The table lists the band gap and lattice parameter a of 9 crystals of space group R3 that contain oxygen, calculated with PBE in VASP. Unlike the other columns, the mean atomic mass follows directly from the formula.

```
crystal     mean atomic mass (u)  band gap (eV)   a (Å)
InCuGeSnO6                 46.57            0.0  5.2939
ScTiBi2O6                  60.68            0.0  5.8064
MnCoSn2O6                  44.73            0.0  5.3888
InCuSn2O6                  51.18            0.0  5.4715
LuIn3O6                    61.54            1.8  5.5866
Hf2MnZnO6                  57.33            2.1  5.4046
YScAlBiO6                  46.58            2.6  5.5744
ScGaBi2O6                  62.86            3.0  5.6861
LaYAlGaO6                  42.05            4.5  5.4566
```

Of all entries, ScTiBi2O6 reaches the largest lattice parameter a (5.8064 Å), while InCuGeSnO6 stays at the smallest (5.2939 Å). Crystals with a higher mean atomic mass mostly have a larger lattice parameter a as well. Compare InCuGeSnO6 with LaYAlGaO6: InCuGeSnO6 has the higher mean atomic mass (46.57 u versus 42.05 u) but the smaller lattice parameter a (5.2939 Å versus 5.4566 Å). Averaged over the 3 crystals that contain scandium, the lattice parameter a is 5.6890 Å. The remaining crystals average 5.4337 Å.